Calculated band gaps of crystals with the antifluorite structure

For 6 crystals with the antifluorite structure, PySCF 2.15.1 calculations at the PBEsol level give the band gaps shown below. Structural relaxation used a different method, r2SCAN. The mean atomic mass is derived from the formula alone.

| crystal | band gap (eV) | mean atomic mass (u) |
|---|---|---|
| Li2O | 5.128 | 10.0 |
| Li2S | 3.587 | 15.3 |
| Rb2O | 1.520 | 62.3 |
| K2Te | 2.028 | 68.6 |
| Rb2Se | 1.839 | 83.3 |
| Rb2Te | 1.816 | 99.5 |

- The band gap is largest for Li2O, at 5.128 eV, and smallest for Rb2O, at 1.520 eV.
- The band gap is mostly smaller where the mean atomic mass is higher.
- Compare Rb2Se with Rb2O. With 83.3 u, Rb2Se has the higher mean atomic mass (against 62.3 u), yet its band gap of 1.839 eV is larger than the 1.520 eV of Rb2O.
- Mean band gap: 1.725 eV for the 3 crystals that contain rubidium, 3.581 eV for the rest.

Band gaps from PBEsol are usually smaller than measured ones.